For 10 fluorine interstitials, the table gives the maximum shift of a host atom, defect formation energy and maximum gap near the Fermi level obtained from PBE calculations in VASP.

```
crystal    crystal structure                            defect  max. shift of a host atom (Å)  defect formation energy (eV)  max. gap near the Fermi level (eV)
MgF2                    Imma  F interstitial, cell of 25 atoms                          0.939                         0.218                               5.835
Si                     I-43m  F interstitial, cell of 47 atoms                          0.761                        -2.185                               0.781
AlFeBi2O6                 R3  F interstitial, cell of 31 atoms                          1.248                         0.235                               0.507
Mg2TeS                 P-4m2  F interstitial, cell of 33 atoms                          0.348                        -3.470                               1.815
InP              zinc blende  F interstitial, cell of 33 atoms                          0.133                        -1.881                               0.506
Al5GaAs5P                 Pm  F interstitial, cell of 25 atoms                          0.325                        -2.197                               1.407
TiSi2O6                 C222  F interstitial, cell of 37 atoms                          0.570                        -0.054                               3.759
Al2GaInN4              P-42m  F interstitial, cell of 33 atoms                          0.182                         0.682                               1.798
HfTiSi2O8               Cmmm  F interstitial, cell of 25 atoms                          1.280                         1.331                               1.366
WO3                ReO3 type  F interstitial, cell of 33 atoms                          0.029                         1.105                               0.572
```

No clear link between the maximum gap near the Fermi level and the maximum shift of a host atom appears among these crystals. The maximum gap near the Fermi level ranges from 0.506 eV for the F interstitial in InP to 5.835 eV for the F interstitial in MgF2. The F interstitial in AlFeBi2O6 and the F interstitial in InP have nearly the same maximum gap near the Fermi level (0.507 eV and 0.506 eV) but clearly different maximum shifts of a host atom: 1.248 Å and 0.133 Å.